# The effective electron mass and minimum direct gap of crystals that contain fluorine

The effective electron mass and minimum direct gap of 16 crystals that contain fluorine were calculated with GLLB-SC by means of GPAW 26.7.0. The values are reported in the table below. The crystal structures had been relaxed beforehand with r2SCAN. No calculation enters the mean atomic mass, which is fixed by the formula of each crystal.

| crystal | mean atomic mass (u) | electron mass (mₑ) | minimum direct gap (eV) |
|---|---|---|---|
| Ca2PF (P-3m1) | 32.5 | 0.43 | 2.3 |
| SnPbBr2F2 (P4mm) | 87.3 | 0.46 | 4.0 |
| BaClF (P4/nmm) | 63.9 | 0.57 | 9.5 |
| SrClF (P4/nmm) | 47.4 | 0.58 | 10.1 |
| CdSnF6 (R-3) | 43.1 | 0.59 | 7.4 |
| GaH3NF3 (Aem2) | 18.0 | 0.61 | 9.1 |
| Y3CF5 (P-62m) | 41.5 | 0.63 | 2.8 |
| NaF (rock salt) | 21.0 | 0.66 | 12.5 |
| CaSiF6 (Fm-3m) | 22.8 | 0.69 | 13.9 |
| BeF2 (P6_222) | 15.7 | 0.73 | 14.7 |
| Na3InF6 (Fm-3m) | 29.8 | 0.75 | 9.8 |
| BaMgBr2F2 (Cm) | 59.9 | 0.85 | 7.3 |
| ZnBe2F6 (C222) | 21.9 | 1.01 | 10.9 |
| Y2PF3 (Cmmm) | 44.3 | 1.05 | 2.9 |
| NaAsF6 (R-3) | 26.5 | 1.25 | 9.7 |
| NaBiF6 (R-3) | 43.2 | 1.50 | 6.3 |

- At one end of the range lies NaBiF6, with an effective electron mass of 1.50 mₑ, and at the other end lies Ca2PF, with an effective electron mass of 0.43 mₑ.
- The effective electron mass and the mean atomic mass do not appear to be related in any clear way for the crystals listed here.
- The mean effective electron mass is 1.04 mₑ among the 4 crystals that contain sodium and 0.68 mₑ among the remaining ones.